## Phosphorus-doped crystals compared by distance to the site's neighbours and change in volume per atom

This table holds 11 phosphorus-doped crystals. Each row gives the distance to the site's neighbours and change in volume per atom, calculated with PET-MAD-S 1.6 in UPET 0.3.1.

```
crystal    crystal structure                     defect  mean distance to neighbours (Å)  change in volume (%)
MoN                 P6_3/mmc  P-doped, cell of 32 atoms                           2.3400                  3.48
WMoN2               P6_3/mmc  P-doped, cell of 32 atoms                           2.3350                  3.39
WMo3C4                 P-6m2  P-doped, cell of 24 atoms                           2.3039                  3.02
Nb2W3C2N3              P-6m2  P-doped, cell of 40 atoms                           2.3426                  2.05
CdS              zinc blende  P-doped, cell of 32 atoms                           2.4763                  0.36
Ge7Sn                     Cm  P-doped, cell of 32 atoms                           2.4770                 -0.04
Ge                  P6_3/mmc  P-doped, cell of 32 atoms                           2.4512                 -0.15
Si5Ge                     Cm  P-doped, cell of 36 atoms                           2.3623                 -0.51
SiGe                      Cm  P-doped, cell of 36 atoms                           2.4048                 -0.54
Si7Ge3                    Cm  P-doped, cell of 30 atoms                           2.3489                 -0.62
Cd4Te3Se                 R3m  P-doped, cell of 32 atoms                           2.5302                 -0.84
```

The distance to the site's neighbours and the change in volume per atom tend to move in opposite directions. A larger distance to the site's neighbours usually goes with a smaller change in volume per atom. An exception is P-doped CdS against P-doped Si7Ge3. Its distance to the site's neighbours is larger (2.4763 Å against 2.3489 Å), yet its change in volume per atom is larger (0.36 % against -0.62 %). We see the same break with P-doped Ge7Sn and P-doped SiGe. For P-doped Ge7Sn, the distance to the site's neighbours is 2.4770 Å and the change in volume per atom is -0.04 %. For P-doped SiGe, the distance to the site's neighbours is 2.4048 Å and the change in volume per atom is -0.54 %. So P-doped Ge7Sn has the larger distance to the site's neighbours, yet its change in volume per atom is larger. At the top of the change in volume per atom scale stands P-doped MoN, with 3.48 %. At the bottom stands P-doped Cd4Te3Se, with -0.84 %. Group the crystals. Those that contain molybdenum (3 of them) average 3.30 % in change in volume per atom. The remaining ones average -0.04 %.